The table below lists the mean nearest-neighbour distance, work function and surface energy of 6 films that contain osmium, all calculated with PBEsol in VASP.

| crystal | crystal structure | film | mean nearest-neighbour distance (Å) | work function (eV) | surface energy (J/m²) |
|---|---|---|---|---|---|
| TaAlOs2(110) | Heusler | 8.7 Å | 2.6034 | 4.83 | 3.101 |
| OsSbSe(001) | P2_1/c | 8.9 Å | 2.4565 | 4.66 | 1.317 |
| HfOs(110) | CsCl type | 6.8 Å | 2.7397 | 4.65 | 2.902 |
| OsSbS(001) | P2_1/c | 8.7 Å | 2.3703 | 4.61 | 1.409 |
| OsSb2(100) | Pnnm | 14.9 Å | 2.5907 | 4.57 | 2.086 |
| ZrOs2(10-10) | P6_3/mmc | 13.4 Å | 2.6451 | 4.02 | 3.048 |

No crystal in the table exceeds the mean nearest-neighbour distance of HfOs(110), at 2.7397 Å, and none falls below that of OsSbS(001), at 2.3703 Å. Here mean nearest-neighbour distance and surface energy go hand in hand. Where the mean nearest-neighbour distance is larger, the surface energy is usually higher too. The trend does not hold for HfOs(110) and TaAlOs2(110). With 2.7397 Å against 2.6034 Å, HfOs(110) is the one whose mean nearest-neighbour distance is larger, but its surface energy is lower (2.902 J/m² against 3.101 J/m²). The mean nearest-neighbour distance barely differs between TaAlOs2(110) (2.6034 Å) and OsSb2(100) (2.5907 Å), but the surface energy clearly does, at 3.101 J/m² and 2.086 J/m².